# Band gaps of crystals that contain aluminium

Here we list band gaps for 14 crystals that contain aluminium. The calculations used sX-LDA and were run in VASP. Before these calculations, all structures had been relaxed with r2SCAN. Mean atomic mass comes from the chemical formula, not from the calculations.

```
crystal,structure,band gap (eV),mean atomic mass (u)
AlGa2In2Sb5,I-4m2,0.33,100.49
AlGa2In2Sb5,R3m,0.00,100.49
Al2Pt,antifluorite,0.00,83.01
LiHfAlPd,F-43m,0.49,79.71
AlGa2In2As5,R3m,0.43,77.07
Al2SbAs,P-6m2,0.00,62.66
LiZrAlPd,F-43m,0.49,57.89
AlAs,NiAs type,0.00,50.95
AlAs,wurtzite,2.07,50.95
AlAs,zinc blende,1.84,50.95
LiTiAlPd,F-43m,0.54,47.05
GaAlP2,I-42d,1.90,39.66
GaAlP2,R3m,1.87,39.66
AlB2SbP2,P3m1,0.69,38.72
```

Sorting by mean atomic mass roughly reverses the order by band gap. Crystals with a higher mean atomic mass mostly have a smaller band gap. The trend does not hold for LiHfAlPd and AlAs (NiAs type). Mean atomic mass: 79.71 u for LiHfAlPd, 50.95 u for AlAs (NiAs type). Band gap: 0.49 eV for LiHfAlPd, 0.00 eV for AlAs (NiAs type). So LiHfAlPd has the higher mean atomic mass, but its band gap is larger. The 3 crystals that contain phosphorus have a mean band gap of 1.49 eV. The others have a mean of 0.56 eV.